## Calculated formation energy and density of states near the Fermi level of crystals of space group C222 that contain aluminium

Calculated with r2SCAN in GPAW, the formation energy and density of states near the Fermi level of 7 crystals of space group C222 that contain aluminium are collected in the table below. No calculation is behind the mean atomic mass. It is fixed by the formula.

\begin{tabular}{lrrr}
\hline
crystal & formation energy (eV/atom) & DOS within 0.2 eV of the Fermi level (states/eV per atom) & mean atomic mass (u) \\
\hline
InAlSb2 & 0.02 & 0.35 & 96 \\
NbAl6W2 & -0.07 & 0.72 & 69 \\
Ta2NbAl6 & -0.10 & 0.63 & 69 \\
NbAl6Mo2 & -0.17 & 0.78 & 50 \\
Ti2TaAl6 & -0.13 & 0.99 & 49 \\
Ti2Al6Mo & -0.17 & 0.85 & 39 \\
Ti2NbAl6 & -0.15 & 0.98 & 39 \\
\hline
\end{tabular}

Of all entries, Ti2TaAl6 has the highest density of states near the Fermi level at 0.99 states/eV per atom, while InAlSb2 has the lowest at 0.35 states/eV per atom. Density of states near the Fermi level and mean atomic mass tend to move in opposite directions here, with some exceptions. Compare Ti2TaAl6 with Ti2Al6Mo. The density of states near the Fermi level of Ti2TaAl6 is higher (0.99 states/eV per atom against 0.85 states/eV per atom), yet its mean atomic mass (49 u) is higher than that of Ti2Al6Mo (39 u). Averaged over the 3 crystals that contain titanium, the density of states near the Fermi level is 0.94 states/eV per atom, against 0.62 states/eV per atom for the rest.